## Computed maximum zone-centre phonon frequency without LO shift, minimum optical phonon frequency and mean nearest-neighbour distance: crystals of space group I4/mcm

For 10 crystals of space group I4/mcm, maximum zone-centre phonon frequency without LO shift, minimum optical phonon frequency and mean nearest-neighbour distance were calculated with SevenNet-l3i5, using SevenNet 0.13.0. Unlike the other columns, mean atomic mass needs no calculation beyond the formula.

```
crystal   mean atomic mass (u)  max. phonon at Γ, no LO shift (cm⁻¹)  min. optical phonon at Γ (cm⁻¹)  mean nearest-neighbour distance (Å)
ScGaO3                      33                                 817.9                             -313                               1.9824
ScAlO3                      24                                 857.3                             -294                               1.9245
LaLuO3                      72                                 740.9                             -196                               2.2253
InTlTe2                    144                                 163.1                               11                               3.0580
In2Ni                       96                                 192.0                               77                               2.7252
Tl3SeO4F                    86                                 782.1                              -51                               2.1919
Ba3HfO5                     74                                 749.3                             -115                               2.3183
WAs2                       111                                 236.6                               61                               2.5478
Al5Ni                       32                                 411.4                              105                               2.5265
CaTaO3                      54                                 698.4                             -128                               2.1263
```

The maximum zone-centre phonon frequency without LO shift is highest for ScAlO3, at 857.3 cm⁻¹, and lowest for InTlTe2, at 163.1 cm⁻¹. Where the mean nearest-neighbour distance is larger, the maximum zone-centre phonon frequency without LO shift is usually lower. Ba3HfO5 does not fit this trend. Its mean nearest-neighbour distance is larger than that of CaTaO3 (2.3183 Å against 2.1263 Å), yet its maximum zone-centre phonon frequency without LO shift is higher (749.3 cm⁻¹ against 698.4 cm⁻¹). Mean maximum zone-centre phonon frequency without LO shift: 774.3 cm⁻¹ for the 6 crystals that contain oxygen, 250.8 cm⁻¹ for the rest. The table lists imaginary phonon frequencies as negative numbers. Any negative value shows that this form of the structure is not stable.